Here we give the band gap and ionisation energy of 15 films with (010) faces. The values come from r2SCAN+rVV10 calculations in VASP. Before these calculations, all structures had been relaxed with PBE.

| crystal | crystal structure | film | band gap (eV) | ionisation energy (eV) |
|---|---|---|---|---|
| B2AsN(010) | C2/m | 6.5 Å | 0.34 | 5.21 |
| Ba2PdO3(010) | Immm | 8.3 Å | 0.49 | 3.22 |
| Ge2Sb2Te5(010) | Cm | 12.2 Å | 0.58 | 4.71 |
| In3SbP2(010) | Imm2 | 13.1 Å | 0.65 | 4.82 |
| Ga3SbP2(010) | Imm2 | 18.2 Å | 0.68 | 4.76 |
| AlIn3P4(010) | Cm | 6.2 Å | 0.94 | 5.60 |
| AlGa2Sb2As(010) | Imm2 | 8.6 Å | 0.95 | 4.92 |
| GeSnS2(010) | Cm | 7.9 Å | 1.20 | 5.00 |
| Al4SbAsP2(010) | Cm | 8.1 Å | 1.38 | 5.62 |
| GeSnO4(010) | Cmmm | 6.6 Å | 1.65 | 8.08 |
| SnSiO4(010) | Cmmm | 9.8 Å | 1.65 | 7.33 |
| MgSiP2(010) | Pna2_1 | 12.1 Å | 1.92 | 5.88 |
| LiInSe2(010) | Pna2_1 | 8.6 Å | 2.21 | 6.31 |
| Zn4SeS3(010) | Cm | 7.8 Å | 2.73 | 6.29 |
| LiPbIO(010) | C2/m | 10.1 Å | 2.98 | 5.96 |

The table shows a trend. When the ionisation energy is higher, the band gap is mostly larger too. Among the departures from this tendency is B2AsN(010). Its ionisation energy of 5.21 eV exceeds the 4.76 eV of Ga3SbP2(010), whereas its band gap (0.34 eV) is smaller than the 0.68 eV found for Ga3SbP2(010). Compare GeSnO4(010) with LiPbIO(010) as well. Their ionisation energies are 8.08 eV and 5.96 eV, so the ionisation energy of GeSnO4(010) is higher. Their band gaps are 1.65 eV and 2.98 eV. The band gap of GeSnO4(010) is thus smaller, which again goes against the trend.